We calculated surface energy and mean nearest-neighbour distance for 14 films that contain yttrium with MACE-MPA-0, using MACE 0.3.16, and put the results in the table below.

```
crystal,crystal structure,film,surface energy (J/m²),mean nearest-neighbour distance (Å)
YScN2(010),C2/m,8.3 Å,2.23,2.20
YNiC2(010),Amm2,6.7 Å,2.16,1.82
YNi2B2C(100),I4/mmm,7.0 Å,1.95,1.85
YOs2(10-10),P6_3/mmc,9.1 Å,1.84,2.71
YScAlN3(11-20),P3m1,9.5 Å,1.68,2.05
YSc2In2N5(100),C2/m,9.5 Å,1.57,2.21
YAl3Ni(010),Pnma,6.0 Å,1.35,2.51
YAl2N3(110),Cmc2_1,5.0 Å,1.33,1.91
NaYO2(11-20),R-3m,6.8 Å,1.30,2.20
YPd2Ge2(100),I4/mmm,6.3 Å,1.16,2.61
YScSb(100),P4/nmm,8.6 Å,1.00,3.07
Y3Ag2(100),P4/mbm,4.2 Å,0.95,3.05
Y2In(11-20),P6_3/mmc,8.0 Å,0.95,3.21
Y3Au2(100),P4/mbm,8.0 Å,0.92,2.91
```

Of all the crystals listed, YScN2(010) comes out with the highest surface energy, 2.23 J/m², while Y3Au2(100) has the lowest, 0.92 J/m². Crystals with a higher surface energy mostly have a smaller mean nearest-neighbour distance. One exception is YOs2(10-10) against NaYO2(11-20): YOs2(10-10) has the higher surface energy (1.84 J/m² versus 1.30 J/m²), but its mean nearest-neighbour distance is larger, 2.71 Å versus 2.20 Å. Compare YScN2(010) with YAl2N3(110) as well: YScN2(010) has a higher surface energy, 2.23 J/m² against 1.33 J/m², and still its mean nearest-neighbour distance of 2.20 Å is larger than the 1.91 Å we get for YAl2N3(110).